### Crystals that contain aluminium, calculated maximum zone-centre phonon frequency without LO shift, elastic constant C13, bulk modulus and density

The table below lists the maximum zone-centre phonon frequency without LO shift, elastic constant C13, bulk modulus and density of 15 crystals that contain aluminium, as calculated with PET-MAD-S 1.6 in UPET.

| crystal | max. phonon at Γ, no LO shift (cm⁻¹) | C13 (GPa) | bulk modulus (GPa) | density (g/cm³) |
|---|---|---|---|---|
| AlRuWC (P-6m2) | 654 | 183.34 | 243.11 | 11.017 |
| Sc3Al3Ga2N8 (P3m1) | 789 | 118.00 | 172.75 | 4.006 |
| AlGaIn4N6 (P3m1) | 775 | 95.77 | 154.42 | 6.342 |
| ScAl2InN4 (R3m) | 748 | 86.26 | 229.34 | 5.551 |
| Hf3TiAl2C2 (P3m1) | 621 | 65.36 | 132.19 | 8.710 |
| Ta4Al3 (P6/mmm) | 537 | 60.10 | 174.78 | 11.604 |
| Al3Ga4As4N3 (R3m) | 704 | 57.43 | 93.64 | 4.792 |
| LaAl8Cu4 (I4/mmm) | 332 | 45.99 | 86.07 | 5.030 |
| YAlAg2H8 (I-4) | 1901 | 43.30 | 51.67 | 4.517 |
| AlIn2Sb2P (I-4m2) | 322 | 40.94 | 51.25 | 4.922 |
| Al2BSbP2 (P3m1) | 662 | 37.16 | 83.65 | 3.464 |
| Li2AlInSe4 (I-4) | 361 | 30.84 | 35.79 | 3.954 |
| LiAl2AgTe4 (I-4) | 329 | 30.26 | 36.54 | 4.662 |
| SrMg2Al (P4/mmm) | 234 | 27.57 | 31.85 | 2.549 |
| BaAlSi (P-6m2) | 418 | 24.58 | 55.57 | 3.847 |

Of the crystals listed, AlRuWC has the highest elastic constant C13, at 183.34 GPa, and BaAlSi the lowest, at 24.58 GPa. A higher elastic constant C13 tends to go with a higher bulk modulus in this table. An exception is found in Li2AlInSe4 and BaAlSi: Li2AlInSe4 has the higher elastic constant C13 of the two (30.84 GPa against 24.58 GPa), yet its bulk modulus is lower than that of BaAlSi (35.79 GPa against 55.57 GPa).